## Table of effective electron mass and band gap for crystals that contain tungsten

None of the values in this table are measured. The effective electron mass and band gap of these 8 crystals that contain tungsten come from PBEsol calculations carried out in CP2K 2026.2. Before these calculations, the structures had been relaxed with rev-vdW-DF2, which is not the method used for the values here. One column is not a result of the calculations at all: the mean atomic mass is given by the formula.

| crystal | structure | mean atomic mass (u) | electron mass (mₑ) | band gap (eV) |
|---|---|---|---|---|
| NbReW2S8 | Pmm2 | 75.3 | 0.671 | 0.65 |
| W2Te3Se | C2/m | 138.2 | 0.437 | 0.71 |
| VReW2S8 | Imm2 | 71.8 | 0.708 | 0.55 |
| WMoO4 | P-6m2 | 57.3 | 0.622 | 0.45 |
| WMo3O12 | Pm | 41.5 | 0.852 | 1.23 |
| WMoTe3Se | Pm | 123.6 | 0.532 | 0.81 |
| WMoTe4 | P-6m2 | 131.7 | 0.437 | 0.69 |
| WMoO6 | Pmc2_1 | 47.0 | 0.775 | 1.25 |

In most cases, going to a crystal with a higher mean atomic mass brings a smaller effective electron mass. The tendency does not hold everywhere. Take NbReW2S8 and WMoO4: NbReW2S8 has the higher mean atomic mass, 75.3 u against 57.3 u, but its effective electron mass of 0.671 mₑ is larger than the 0.622 mₑ of WMoO4. Averaged over the 3 crystals that contain tellurium, the effective electron mass is 0.469 mₑ, compared with 0.726 mₑ for the remaining ones.